# Effective hole mass and band gap of crystals of space group Cm

The table lists effective hole mass and band gap for 6 crystals of space group Cm, calculated with r2SCAN in GPAW 26.7.0. Mean atomic masses come from the formulas, not from the calculations.

\begin{tabular}{lrrr}
\hline
crystal & hole mass (mₑ) & mean atomic mass (u) & band gap (eV) \\
\hline
ScAl3N4 & 2.76 & 23 & 4.1 \\
Mg2ZnCd2Se2S3 & 0.74 & 59 & 2.1 \\
GaAl3As4 & 0.27 & 56 & 1.5 \\
Ge2PbTe2Se & 0.25 & 114 & 0.6 \\
Ge4SnTe5 & 0.17 & 105 & 0.5 \\
Ga5In2As7 & 0.09 & 79 & 0.6 \\
\hline
\end{tabular}

The largest band gap belongs to ScAl3N4 (4.1 eV), the smallest to Ge4SnTe5 (0.5 eV). Where the effective hole mass is larger, the band gap is usually larger too. Ge4SnTe5 does not fit this trend. Its effective hole mass is larger than that of Ga5In2As7 (0.17 mₑ against 0.09 mₑ), yet its band gap is smaller (0.5 eV against 0.6 eV).